The table lists outward shift of the neighbours, density of states near the Fermi level and maximum shift of a host atom for 10 point defects in crystals that contain phosphorus, all calculated with PBEsol in GPAW.

```
crystal,crystal structure,defect,mean outward shift of neighbours (Å),DOS within 0.4 eV of the Fermi level (states/eV per atom),max. shift of a host atom (Å)
SrCuP,P6_3/mmc,"P vacancy, cell of 23 atoms",0.245,0.26,0.245
InP,rock salt,"In-on-P antisite, cell of 32 atoms",0.175,0.38,0.175
LaFe4P12,Im-3,"P vacancy, cell of 33 atoms",0.127,0.25,0.244
TaNbAsP,Imm2,"As-on-Ta antisite, cell of 36 atoms",0.035,0.31,0.101
ZrCuSiP,P4/nmm,"Si-on-Cu antisite, cell of 32 atoms",0.021,0.31,0.114
LiFeP,P4/nmm,"Li vacancy, cell of 23 atoms",-0.006,0.71,0.051
SiP2,Pa-3,"Si vacancy, cell of 23 atoms",-0.111,0.31,0.116
Nb4BP2C,P-3m1,"C-on-P antisite, cell of 32 atoms",-0.117,0.26,0.119
BeGeAsP,R3m,"Be-on-Ge antisite, cell of 28 atoms",-0.164,0.19,0.228
SrSnP,P4/nmm,"P vacancy, cell of 23 atoms",-0.172,0.26,0.257
```

The density of states near the Fermi level and the maximum shift of a host atom tend to move in opposite directions: a crystal whose density of states near the Fermi level is higher usually has a smaller maximum shift of a host atom. Against the trend, the maximum shift of a host atom of the P vacancy in SrSnP (0.257 Å) is larger than that of the Be-on-Ge antisite in BeGeAsP (0.228 Å), even though the density of states near the Fermi level of the P vacancy in SrSnP is higher, 0.26 states/eV per atom against 0.19 states/eV per atom. The density of states near the Fermi level is highest for the Li vacancy in LiFeP (0.71 states/eV per atom) and lowest for the Be-on-Ge antisite in BeGeAsP (0.19 states/eV per atom).